The table lists effective hole mass, formation energy and volume per atom for 10 crystals of space group Cm, calculated with PBEsol in GPAW 26.7.0.

| crystal | hole mass (mₑ) | formation energy (eV/atom) | volume per atom (Å³) |
|---|---|---|---|
| CsK3Se2S4 | 1.7 | -0.8362 | 28.18 |
| Zn4Te3S | 0.2 | -0.4670 | 25.47 |
| Ge2TeS | 0.1 | -0.1785 | 22.60 |
| Pb4IBr7 | 1.0 | -0.9887 | 36.82 |
| Ba4Y2ScInSe10 | 0.5 | -1.7836 | 28.50 |
| CsRbK2Se6 | 1.4 | -0.7998 | 31.61 |
| Cs4Si2As3P | 0.7 | -0.4943 | 34.18 |
| Al5SbAs3P | 0.4 | -0.3783 | 23.54 |
| Cs4Si2AsP3 | 0.7 | -0.5141 | 32.80 |
| Ga3AlAs4 | 0.1 | -0.3286 | 23.00 |

A higher formation energy generally goes with a smaller effective hole mass, though not in every case. CsRbK2Se6 and Ba4Y2ScInSe10 go against this tendency. CsRbK2Se6 has the higher formation energy (-0.7998 eV/atom against -1.7836 eV/atom), yet its effective hole mass is larger: 1.4 mₑ against 0.5 mₑ.